The table lists density of states near the Fermi level and surface energy for 9 films with (100) faces. All values were calculated with PBEsol in Quantum ESPRESSO.

```
crystal        crystal structure    film  DOS within 0.2 eV of the Fermi level (states/eV per atom)  surface energy (J/m²)
TaWMo(100)                  Fmm2   4.8 Å                                                       1.41                   3.77
TiMoSi2(100)              Pmn2_1   5.9 Å                                                       0.76                   2.18
TiNbSi4(100)                Pmma   3.6 Å                                                       0.71                   1.89
NiSi(100)                   Pmmn   7.4 Å                                                       0.43                   1.82
Nb2RuWN3(100)               Imm2   6.3 Å                                                       0.67                   1.82
Al2Ni(100)                  C2/m  12.6 Å                                                       0.46                   1.61
Pd2SiGe(100)              Pmn2_1   3.4 Å                                                       0.42                   1.33
InNi2Sb(100)              Pmn2_1   5.7 Å                                                       0.61                   1.29
TiIrSi2(100)              P2_1/m   9.2 Å                                                       0.66                   1.23
```

There is a tendency here. Crystals with a higher density of states near the Fermi level mostly show a higher surface energy too. One exception is TiIrSi2(100) compared with NiSi(100). The density of states near the Fermi level of TiIrSi2(100) is higher (0.66 states/eV per atom against 0.43 states/eV per atom). Its surface energy, 1.23 J/m², is still lower than the 1.82 J/m² of NiSi(100). The highest surface energy belongs to TaWMo(100) (3.77 J/m²). The lowest surface energy belongs to TiIrSi2(100) (1.23 J/m²).